We report here the effective electron mass and formation energy of 9 crystals of three elements. Each value comes from a PBEsol calculation run in the unnamed plane-wave code.

```
crystal          structure  electron mass (mₑ)  formation energy (eV/atom)
RuOs3P8               C2/m               0.794                      −0.629
MgZn5S6               Pmm2               0.182                      −0.922
AlSbO3    cubic perovskite               0.152                      −1.943
SiGe3O8                 C2               0.502                      −1.946
Li2SO4              P2_1/c               0.644                      −1.987
CaLa2Se4             I-42d               0.497                      −2.053
SnSiO3                P2/c               0.352                      −2.178
PbZrO3    cubic perovskite               0.265                      −2.481
AlGaO3                 R3c               0.330                      −2.508
```

In this table, the effective electron mass and the formation energy show no clear relation to each other. The 6 crystals that contain oxygen have a mean formation energy of −2.174 eV/atom, the others one of −1.201 eV/atom.